Using VASP with optB86b-vdW, we computed the volume per atom, density of states near the Fermi level and formation energy of 14 crystals that contain aluminium. The table gives the values. The mean atomic mass needed no calculation beyond the formula.

| crystal | structure | volume per atom (Å³) | DOS within 0.2 eV of the Fermi level (states/eV per atom) | mean atomic mass (u) | formation energy (eV/atom) |
|---|---|---|---|---|---|
| Al2Cu | I4/mcm | 14.740 | 0.34 | 39 | −0.163 |
| TiAlWC | P-3m1 | 13.427 | 0.35 | 68 | −0.419 |
| Al5RhMo2 | P4/mmm | 14.925 | 0.75 | 54 | −0.226 |
| AlIr7 | Fm-3m | 14.274 | 0.79 | 172 | −0.222 |
| TiAl | P4/nmm | 16.343 | 0.96 | 37 | −0.185 |
| Ti4Cr2AlSn | R-3m | 15.392 | 0.51 | 55 | −0.170 |
| Al5Cu | C2/m | 15.489 | 0.39 | 33 | −0.027 |
| Al2Ge3 | Fmmm | 18.217 | 0.47 | 54 | 0.158 |
| Al5Ni | C2/m | 14.813 | 0.39 | 32 | −0.153 |
| Al7In | P4/mmm | 17.745 | 0.39 | 38 | 0.076 |
| AlGaAu | half-Heusler | 18.546 | 0.30 | 98 | −0.317 |
| AlRh7 | Fm-3m | 13.701 | 1.00 | 93 | −0.264 |
| Y3AlO | Pm-3m | 20.741 | 0.58 | 62 | −1.511 |
| TiAl5 | C2/m | 16.282 | 0.68 | 30 | −0.149 |

AlRh7 came out with the highest density of states near the Fermi level, 1.00 states/eV per atom, while AlGaAu had the lowest density of states near the Fermi level, 0.30 states/eV per atom. In this table, the formation energy and the density of states near the Fermi level showed no clear relation to each other.